For 7 crystals that contain silicon, the effective hole mass and band gap were calculated with optB86b-vdW in VASP and collected in the table below. Structural relaxation had been carried out earlier with a different method, PBEsol. The column of mean atomic masses was obtained from the formulas, not from the calculations.

```
crystal,structure,mean atomic mass (u),hole mass (mₑ),band gap (eV)
Li4SiGeO6,Cm,19,2.671,4.279
TiSi3C4,P-4m2,23,0.670,1.091
Si3SnO8,R3m,28,2.198,3.169
Si7Ge,Amm2,34,0.206,0.507
HfSi2GeO8,Pm,36,1.647,2.013
Ba2SiGeF12,C2/m,38,3.402,6.158
SiSn3O8,Pmm2,43,1.663,1.362
```

The band gap ranged from 0.507 eV for Si7Ge to 6.158 eV for Ba2SiGeF12. The table showed a tendency for crystals of larger effective hole mass to have a larger band gap. Compared with HfSi2GeO8, SiSn3O8 had a larger effective hole mass, 1.663 mₑ against 1.647 mₑ, but a smaller band gap, 1.362 eV against 2.013 eV, contrary to the tendency.